We calculated the band gap and mean nearest-neighbour distance of 16 crystals that contain sulfur with r2SCAN+D3(BJ), using the unnamed code. The results are collected in the table.

```
crystal             band gap (eV)  mean nearest-neighbour distance (Å)
Mg4TeS3 (Pm)                  2.7                                 2.48
ScNbS4 (I-4)                  2.0                                 2.31
SnS2 (R-3m)                   1.7                                 2.57
GeSnS4 (I4_1/a)               1.4                                 2.26
AlGaIn2Se3S (P3m1)            1.4                                 2.52
ZrS2 (R-3m)                   1.2                                 2.56
SiSeS (P2/m)                  0.9                                 2.36
W2SeS3 (P3m1)                 0.7                                 2.43
AlGa2Tl3Se3S3 (Cm)            0.6                                 2.50
Sn4TeS7 (Fmm2)                0.5                                 2.44
HfTiSe2S2 (P2/m)              0.3                                 2.50
GaHgSeS (P-6m2)               0.2                                 2.45
NbIr2BiS8 (Pmn2_1)            0.1                                 2.42
VMo3Te4S4 (Pm)                0.0                                 2.50
NbS2 (P6_3/mmc)               0.0                                 2.47
TiReW2S8 (Pmm2)               0.0                                 2.39
```

Mg4TeS3 and NbS2 have nearly the same mean nearest-neighbour distance (2.48 Å and 2.47 Å) but clearly different band gap (2.7 eV and 0.0 eV). We see no clear connection between the mean nearest-neighbour distance and the band gap of these crystals.